Crystals of space group Pm-3m: density, density of states at the Fermi level and elastic constant C12

This table holds calculated density, density of states at the Fermi level and elastic constant C12 for 6 crystals of space group Pm-3m. The calculations used PBEsol and were run in Quantum ESPRESSO 7.5.

```json
[
  {"crystal": "Bi", "density (g/cm³)": 10.36, "DOS at the Fermi level (states/eV per atom)": 0.56, "C12 (GPa)": 11},
  {"crystal": "Sb", "density (g/cm³)": 7.05, "DOS at the Fermi level (states/eV per atom)": 0.47, "C12 (GPa)": 17},
  {"crystal": "Ge", "density (g/cm³)": 6.35, "DOS at the Fermi level (states/eV per atom)": 0.47, "C12 (GPa)": 30},
  {"crystal": "YB6", "density (g/cm³)": 3.76, "DOS at the Fermi level (states/eV per atom)": 0.12, "C12 (GPa)": 30},
  {"crystal": "Sc3InN", "density (g/cm³)": 5.08, "DOS at the Fermi level (states/eV per atom)": 0.45, "C12 (GPa)": 55},
  {"crystal": "Sc3TlN", "density (g/cm³)": 6.82, "DOS at the Fermi level (states/eV per atom)": 0.45, "C12 (GPa)": 56}
]
```

The elastic constant C12 ranges from 11 GPa for Bi to 56 GPa for Sc3TlN. In most cases, the crystal with the higher density of states at the Fermi level has the lower elastic constant C12. Compare Sc3InN with YB6. The density of states at the Fermi level is 0.45 states/eV per atom for Sc3InN and 0.12 states/eV per atom for YB6. The elastic constant C12 is 55 GPa for Sc3InN and 30 GPa for YB6, so Sc3InN has the higher elastic constant C12 despite its higher density of states at the Fermi level.